## Computed elastic constant C11 and elastic constant C13 for crystals of two elements

We calculated the elastic constant C11 and elastic constant C13 of 10 crystals of two elements with PBE, using the unnamed code, and the results are given below.

\begin{tabular}{lrr}
\hline
crystal & C11 (GPa) & C13 (GPa) \\
\hline
Sn3As4 (P6\_3/m) & 40.6 & 20 \\
Na2S (P6\_3/mmc) & 48.9 & 14 \\
LaY (P3m1) & 60.5 & 14 \\
CdS (P6\_3mc) & 78.5 & 37 \\
HfAl3 (I4/mmm) & 206.5 & 50 \\
TaAs (I4\_1md) & 299.6 & 114 \\
WC (wurtzite) & 336.8 & 218 \\
Rh2O3 (R-3c) & 346.4 & 174 \\
Cr7W6 (R-3m) & 423.1 & 186 \\
CrN (WC type) & 678.2 & 149 \\
\hline
\end{tabular}

Crystals with a higher elastic constant C11 mostly had a higher elastic constant C13 as well. CrN and WC went against this. CrN had the higher elastic constant C11, 678.2 GPa against 336.8 GPa, but its elastic constant C13, 149 GPa, was lower than the 218 GPa of WC.